**Calculated change in volume per atom and distance to the site's neighbours for point defects in crystals that contain tin**

Using UPET and PET-MAD-S 1.6, the change in volume per atom and distance to the site's neighbours were calculated for 13 point defects in crystals that contain tin. The results are tabulated below.

| crystal | crystal structure | defect | change in volume (%) | mean distance to neighbours (Å) |
|---|---|---|---|---|
| Ge3Sn | Pmn2_1 | 8.33% B | -6.782 | 2.16 |
| Si2Ge3Sn | P3m1 | 5.56% B | -1.609 | 2.17 |
| SnPb6S7 | R-3m | 14.3% P | -1.433 | 2.88 |
| Li2CuSn | F-43m | 25% Ni | -1.260 | 2.66 |
| Mg2Sn | antifluorite | Al-doped, cell of 24 atoms | -0.479 | 2.83 |
| GeSn | R-3m | 25% P | -0.229 | 2.58 |
| SnPb5Se2S4 | Cm | Au-doped, cell of 36 atoms | -0.158 | 2.98 |
| Si3Sn2Pb3 | P3m1 | 8.33% P | 0.400 | 2.70 |
| Sn | diamond | Pb-doped, cell of 32 atoms | 0.547 | 2.91 |
| AuSn | NiAs type | 12.5% Ga | 0.550 | 2.88 |
| Cd6SnSb | P4/mmm | 4.17% Pb | 1.143 | 3.27 |
| SnS | Pnma | Br-doped, cell of 32 atoms | 1.577 | 3.02 |
| Au5Sn | R32 | Sb-doped, cell of 24 atoms | 1.844 | 3.05 |

The distance to the site's neighbours is largest for Cd6SnSb with 4.17% Pb and smallest for Ge3Sn with 8.33% B, with values of 3.27 Å and 2.16 Å respectively. The changes in volume per atom and distances to the site's neighbours broadly follow each other: where the change in volume per atom is larger, the distance to the site's neighbours is mostly larger too. One departure concerns GeSn with 25% P and SnPb6S7 with 14.3% P. The change in volume per atom is -0.229 % for GeSn with 25% P and -1.433 % for SnPb6S7 with 14.3% P, while the distance to the site's neighbours is 2.58 Å and 2.88 Å respectively, so the distance to the site's neighbours of GeSn with 25% P is smaller despite the larger change in volume per atom. A second departure is seen for AuSn with 12.5% Ga relative to Au-doped SnPb5Se2S4: the change in volume per atom of AuSn with 12.5% Ga is larger, 0.550 % versus -0.158 %, whereas its distance to the site's neighbours is smaller, 2.88 Å versus 2.98 Å. A mean distance to the site's neighbours of 2.30 Å is found for the 3 crystals that contain germanium, against 2.92 Å for all other entries.